Calculations with LDA in GPAW 26.7.0 were carried out for 8 crystals of space group P6/mmm. The resulting volume per atom, elastic constant C11, elastic constant C33 and elastic constant C13 are summarized in the table. As is common for LDA, the calculated volumes are expected to be slightly too small and the densities slightly too large.

| crystal | volume per atom (Å³) | C11 (GPa) | C33 (GPa) | C13 (GPa) |
|---|---|---|---|---|
| LaGa2 | 22.56 | 172 | 107 | 43.5 |
| LaCu2 | 19.18 | 129 | 85 | 64.3 |
| Li2Zn | 13.94 | 74 | 115 | 11.8 |
| Li2Pt | 12.85 | 111 | 277 | 47.8 |
| YB2 | 11.52 | 397 | 369 | 94.0 |
| MgB2 | 9.19 | 458 | 282 | 39.5 |
| TaB2 | 8.84 | 658 | 510 | 218.2 |
| WB2 | 8.49 | 659 | 439 | 282.1 |

In most cases, the volume per atom is smaller where the elastic constant C33 is higher. One deviation is seen for LaGa2 compared with LaCu2: the elastic constant C33 is higher for LaGa2 (107 GPa) than for LaCu2 (85 GPa), whereas the volume per atom of LaGa2 (22.56 Å³) is larger than that of LaCu2 (19.18 Å³). The largest volume per atom in the table is found for LaGa2 (22.56 Å³), and the smallest volume per atom for WB2 (8.49 Å³). The 4 crystals that contain boron have a mean volume per atom of 9.51 Å³, compared with 17.13 Å³ for the remaining crystals.